Point defects in crystals that contain niobium: density of states near the Fermi level, change in volume per atom, substitution energy and distance to the site's neighbours

Calculations with PBEsol in VASP 6.6.1 provide the density of states near the Fermi level, change in volume per atom, substitution energy and distance to the site's neighbours of the 9 point defects in crystals that contain niobium gathered in the table below.

```
crystal,crystal structure,defect,DOS within 0.4 eV of the Fermi level (states/eV per atom),change in volume (%),substitution energy (eV),mean distance to neighbours (Å)
TaNb2C3,P-3m1,"W-doped, cell of 24 atoms",0.34,-0.65,1.589,2.200
NbAl12,Im-3,"Zn-doped, cell of 26 atoms",0.48,-0.38,0.356,2.840
NbSi2,I4/mmm,"Mo-doped, cell of 27 atoms",0.32,-0.93,-0.155,2.655
NbAl6W,Cmmm,"Zn-doped, cell of 32 atoms",0.27,-0.33,-0.202,2.784
NbRu2Mo,P4/mmm,"Mn-doped, cell of 32 atoms",1.00,-1.42,-0.214,2.675
NbC,rock salt,"Hf-doped, cell of 32 atoms",0.36,0.62,-0.745,2.244
Nb3Ga,Pm-3n,"Si-doped, cell of 32 atoms",1.20,-0.37,-0.791,2.815
Nb3Pb,Pm-3n,"Al-doped, cell of 32 atoms",1.15,-0.98,-1.009,2.860
NbW2CN2,P-6m2,"Ta-doped, −2.4% biaxial strain in the (0001) plane, cell of 24 atoms",0.22,0.01,-1.485,2.180
```

A tendency can be seen between the two properties, in that a larger distance to the site's neighbours usually comes with a higher density of states near the Fermi level. A departure from this tendency is seen for Zn-doped NbAl6W and Hf-doped NbC. Of the two, Zn-doped NbAl6W has the larger distance to the site's neighbours, 2.784 Å compared with 2.244 Å, whereas its density of states near the Fermi level, 0.27 states/eV per atom, is lower than the 0.36 states/eV per atom of Hf-doped NbC.

The distances to the site's neighbours range from 2.180 Å for Ta-doped NbW2CN2 up to 2.860 Å for Al-doped Nb3Pb. Mo-doped NbSi2, with a distance to the site's neighbours of 2.655 Å, and Mn-doped NbRu2Mo, with 2.675 Å, are hardly to be told apart by this measure, but their densities of states near the Fermi level, 0.32 states/eV per atom and 1.00 states/eV per atom, are clearly different. Averaged over the 3 crystals that contain carbon, the distance to the site's neighbours comes to 2.208 Å, compared with 2.771 Å for the remainder. Only neutral defects are treated, and each energy is for atoms exchanged with the pure elements.